## Point defects in crystals that contain aluminium: calculated maximum shift of a host atom and defect formation energy

The maximum shift of a host atom and defect formation energy of 16 point defects in crystals that contain aluminium were obtained from PET-OMat-S calculations performed with UPET and are collected in the table.

<table>
<tr><th>crystal</th><th>crystal structure</th><th>defect</th><th>max. shift of a host atom (Å)</th><th>defect formation energy (eV)</th></tr>
<tr><td>NbAlCo2</td><td>Heusler</td><td>Al-on-Nb antisite, cell of 32 atoms</td><td>0.02</td><td>-0.5</td></tr>
<tr><td>Al5GaN6</td><td>P3m1</td><td>N vacancy (site 1 of 6), cell of 47 atoms</td><td>0.02</td><td>4.4</td></tr>
<tr><td>GaAlP2</td><td>P-4m2</td><td>P-on-Al antisite (site 1 of 2), cell of 24 atoms</td><td>0.03</td><td>3.0</td></tr>
<tr><td>Sc2Al3In3N8</td><td>Cmm2</td><td>In-on-Sc antisite (site 1 of 2), cell of 32 atoms</td><td>0.07</td><td>3.2</td></tr>
<tr><td>LaAl2Ge2</td><td>P-3m1</td><td>La vacancy, −1.5% biaxial strain in the (0001) plane, cell of 44 atoms</td><td>0.09</td><td>2.7</td></tr>
<tr><td>AlCuTe2</td><td>R-3m</td><td>Cu-on-Al antisite, cell of 28 atoms</td><td>0.09</td><td>0.7</td></tr>
<tr><td>Ti2AlNi2Sb</td><td>R3m</td><td>Ni vacancy (next to 3 Al, 1 Sb and 4 Ti), cell of 23 atoms</td><td>0.14</td><td>2.6</td></tr>
<tr><td>SrAl2Si2</td><td>P-3m1</td><td>Al interstitial, cell of 31 atoms</td><td>0.14</td><td>0.7</td></tr>
<tr><td>InAlN2</td><td>R-3m</td><td>Al-on-In antisite, cell of 28 atoms</td><td>0.16</td><td>-2.6</td></tr>
<tr><td>NbAl12</td><td>Im-3</td><td>Al vacancy, cell of 25 atoms</td><td>0.21</td><td>1.5</td></tr>
<tr><td>Al3InN4</td><td>Pm</td><td>Al-on-In antisite, cell of 32 atoms</td><td>0.22</td><td>-3.4</td></tr>
<tr><td>Al3PN2</td><td>Imm2</td><td>Li interstitial, cell of 31 atoms</td><td>0.29</td><td>0.8</td></tr>
<tr><td>Al2InN3</td><td>P3m1</td><td>Al vacancy (site 3 of 4), cell of 47 atoms</td><td>0.30</td><td>8.7</td></tr>
<tr><td>AlInSbP</td><td>Pmm2</td><td>Sb-on-Al antisite, cell of 32 atoms</td><td>0.42</td><td>1.6</td></tr>
<tr><td>Al3SbP2</td><td>Cc</td><td>P vacancy (site 2 of 2), cell of 35 atoms</td><td>0.50</td><td>3.7</td></tr>
<tr><td>AlCuRu</td><td>half-Heusler</td><td>Ru vacancy, cell of 23 atoms</td><td>0.80</td><td>-1.0</td></tr>
</table>

The maximum shift of a host atom and the defect formation energy appear to be unrelated within this set.